**Table of maximum atomic spin moment and mean nearest-neighbour distance for crystals that contain tellurium**

The table contains 7 crystals that contain tellurium together with their maximum atomic spin moment and mean nearest-neighbour distance, which were calculated with PBEsol in VASP 6.6.1.

```
crystal          max. spin moment of an atom (μB)  mean nearest-neighbour distance (Å)
TbLuTe2 (R-3m)                               5.51                               3.0023
MnHgTe2 (R3m)                                4.21                               2.7166
CrCdTe2 (Cm)                                 3.50                               2.6878
VPtTe4 (P2/m)                                1.56                               2.6845
MnCoTe2 (Pmma)                               2.63                               2.5943
Fe3Te4 (C2/m)                                2.06                               2.5357
Nd2TeO2 (P-3m1)                              2.87                               2.4869
```

TbLuTe2 had the largest mean nearest-neighbour distance of all the crystals, 3.0023 Å, whereas the mean nearest-neighbour distance of Nd2TeO2 was the smallest, 2.4869 Å. Crystals with a larger mean nearest-neighbour distance tended to have a larger maximum atomic spin moment as well. The trend was broken by VPtTe4 and Nd2TeO2: although the mean nearest-neighbour distance of VPtTe4 (2.6845 Å) was larger than that of Nd2TeO2 (2.4869 Å), its maximum atomic spin moment (1.56 μB) was smaller than that of Nd2TeO2 (2.87 μB). With a mean nearest-neighbour distance of 2.6878 Å, CrCdTe2 was almost level with VPtTe4, which had 2.6845 Å. The maximum atomic spin moment of the two, however, was 3.50 μB and 1.56 μB, a clear difference.